### Surface energy and density of states near the Fermi level of films with (001) faces

The table lists 12 films with (001) faces. For each crystal it gives the surface energy and density of states near the Fermi level. All values were calculated with PBEsol in VASP.

| crystal | crystal structure | film | surface energy (J/m²) | DOS within 0.2 eV of the Fermi level (states/eV per atom) |
|---|---|---|---|---|
| ScN(001) | rock salt | 20.1 Å | 1.34 | 0.021 |
| Si(001) | I4_1/amd | 4.6 Å | 1.10 | 0.424 |
| TaNi2(001) | I4/mmm | 7.8 Å | 2.77 | 0.877 |
| Mn2Fe3(001) | C2/m | 8.8 Å | 3.01 | 1.163 |
| Ta(001) | bcc | 21.3 Å | 2.73 | 1.117 |
| YB12(001) | Fm-3m | 11.2 Å | 3.89 | 0.168 |
| WC(001) | Cmcm | 7.4 Å | 3.70 | 0.565 |
| Li(001) | fcc | 17.2 Å | 0.52 | 0.518 |
| Al9Rh2(001) | P2_1/c | 8.6 Å | 1.73 | 0.392 |
| Co2C(001) | Pnnm | 7.1 Å | 3.05 | 1.104 |
| Ti3CN2(001) | Immm | 18.0 Å | 2.89 | 0.373 |
| BaHgPb(001) | C2/m | 18.3 Å | 0.48 | 0.405 |

The density of states near the Fermi level ranges from 0.021 states/eV per atom to 1.163 states/eV per atom. The low end is ScN(001). The high end is Mn2Fe3(001). In this table, the surface energy and the density of states near the Fermi level show no clear relation.